The following data cover 6 point defects in crystals that contain oxygen. For each, the table gives the gap between filled and empty levels and maximum atomic spin moment, calculated with LDA in CP2K 2026.2. Before these calculations, the structures had been relaxed with another method, r2SCAN.

```
crystal,crystal structure,defect,gap between filled and empty levels (eV),max. spin moment of an atom (μB)
LaGaO3,R-3c,"Hg-doped, cell of 30 atoms",0.00,0.170
ScVO4,I4_1/a,"Mn-doped, cell of 24 atoms",0.91,1.704
Ti2SnPb3O9,P4mm,"Ti vacancy (site 2 of 2), cell of 29 atoms",0.00,0.000
InAgO2,R-3m,"Cd-doped, cell of 28 atoms",0.00,0.079
LaGaS2O,Pbcm,"P-doped, cell of 40 atoms",0.16,0.478
NaTi2BiO6,R3,"Ti vacancy (6-fold site), cell of 29 atoms",0.25,0.845
```

Broadly, the maximum atomic spin moment follows the gap between filled and empty levels: a larger gap between filled and empty levels mostly goes with a larger maximum atomic spin moment.